Table of calculated mean nearest-neighbour distance, work function, density of states near the Fermi level and surface energy for films with (10-10) faces

For 8 films with (10-10) faces, the mean nearest-neighbour distance, work function, density of states near the Fermi level and surface energy were calculated with PBE using the unnamed code. The results are collected in the following table.

| crystal | crystal structure | film | mean nearest-neighbour distance (Å) | work function (eV) | DOS within 0.2 eV of the Fermi level (states/eV per atom) | surface energy (J/m²) |
|---|---|---|---|---|---|---|
| CaAg4Bi2(10-10) | R-3m | 7.0 Å | 2.865 | 3.902 | 0.27 | 0.57 |
| ZrHf2Ta3N6(10-10) | P-62m | 13.7 Å | 2.167 | 4.048 | 0.42 | 2.35 |
| NbMoAs2(10-10) | P-3m1 | 8.6 Å | 2.510 | 4.535 | 0.80 | 1.36 |
| SrCu4As2(10-10) | R-3m | 3.6 Å | 2.473 | 3.837 | 0.34 | 0.91 |
| PdTe2(10-10) | CdI2 type | 14.2 Å | 2.685 | 4.783 | 0.38 | 0.35 |
| Zr3HfNb2C3N3(10-10) | P31m | 14.3 Å | 2.192 | 3.523 | 0.39 | 2.81 |
| Ru(10-10) | hcp | 11.6 Å | 2.637 | 4.806 | 1.21 | 2.99 |
| Os(10-10) | hcp | 11.9 Å | 2.666 | 5.098 | 0.91 | 3.43 |

There is a general tendency for the density of states near the Fermi level to be higher in crystals with a larger work function. The tendency does not hold for CaAg4Bi2(10-10) and Zr3HfNb2C3N3(10-10): with 3.902 eV the work function of CaAg4Bi2(10-10) is larger than the 3.523 eV of Zr3HfNb2C3N3(10-10), while the density of states near the Fermi level of CaAg4Bi2(10-10), 0.27 states/eV per atom, is lower than that of Zr3HfNb2C3N3(10-10), 0.39 states/eV per atom.